For 11 crystals of space group Fm-3m, the table gives the lattice parameter a and shear modulus as obtained from rigid-ion Morse calculations carried out with LAMMPS.

```
crystal     a (Å)  shear modulus (GPa)
Ca2SiGeO6   7.388               114.93
BaCaZr2O6   8.324               102.11
Sr2ZrSnO6   8.226                94.83
SrCaSn2O6   8.084                93.62
BaCaSn2O6   8.148                93.43
Sr2SiGeO6   7.566                93.08
BaSrTi2O6   7.929                91.67
Ca6GeO8     9.418                66.92
Sr6GeO8    10.061                45.54
Sr6ZrO8    10.205                40.38
Ba6GeO8    10.666                35.76
```

The lattice parameter a and the shear modulus run roughly against each other: a larger lattice parameter a usually comes with a lower shear modulus. The trend does not hold for BaCaZr2O6 and Sr2SiGeO6. With 8.324 Å, BaCaZr2O6 has the larger lattice parameter a (against 7.566 Å for Sr2SiGeO6), but its shear modulus is higher: 102.11 GPa against 93.08 GPa.